## Computed effective electron mass and minimum direct gap for crystals that contain selenium

The table below lists the effective electron mass and minimum direct gap of 12 crystals that contain selenium, as calculated with PBE in GPAW. Structural relaxation was carried out in advance with PBEsol, not with the method used for the values reported here.

| crystal | electron mass (mₑ) | minimum direct gap (eV) |
|---|---|---|
| CaSe3C (R-3c) | 0.798 | 1.11 |
| Sn3TeSe3S2 (R3) | 0.292 | 0.63 |
| MgPbSe2 (R-3m) | 0.250 | 0.89 |
| Na5InSe2S2 (P2_1) | 0.246 | 1.80 |
| Mg3Zn3Se5S (P3m1) | 0.168 | 1.82 |
| Bi2SeO2 (I4/mmm) | 0.167 | 1.52 |
| Zn6Cd2TeSeS6 (Pm) | 0.144 | 0.66 |
| CdHgSnSe2S2 (C2) | 0.135 | 0.88 |
| ZnCd3TeSe3 (P3m1) | 0.073 | 0.63 |
| LiIn2AuSe4 (I-4) | 0.064 | 0.39 |
| Zn2HgTe2Se (Imm2) | 0.041 | 0.33 |
| ZnCd3HgSe5 (Cm) | 0.040 | 0.32 |

At 1.82 eV, the minimum direct gap of Mg3Zn3Se5S is the largest in this set. That of ZnCd3HgSe5, at 0.32 eV, is the smallest. In general, crystals with a larger effective electron mass also have a larger minimum direct gap, although the relation is not strict. The tendency is not followed by Sn3TeSe3S2 and Bi2SeO2. Here Sn3TeSe3S2 has the larger effective electron mass, 0.292 mₑ compared with 0.167 mₑ, while its minimum direct gap of 0.63 eV is smaller than the value of 1.52 eV for Bi2SeO2. A second exception is given by CaSe3C and Mg3Zn3Se5S. Of the two, the larger effective electron mass belongs to CaSe3C (0.798 mₑ, against 0.168 mₑ for Mg3Zn3Se5S), while its minimum direct gap of 1.11 eV is nonetheless smaller than the 1.82 eV of Mg3Zn3Se5S.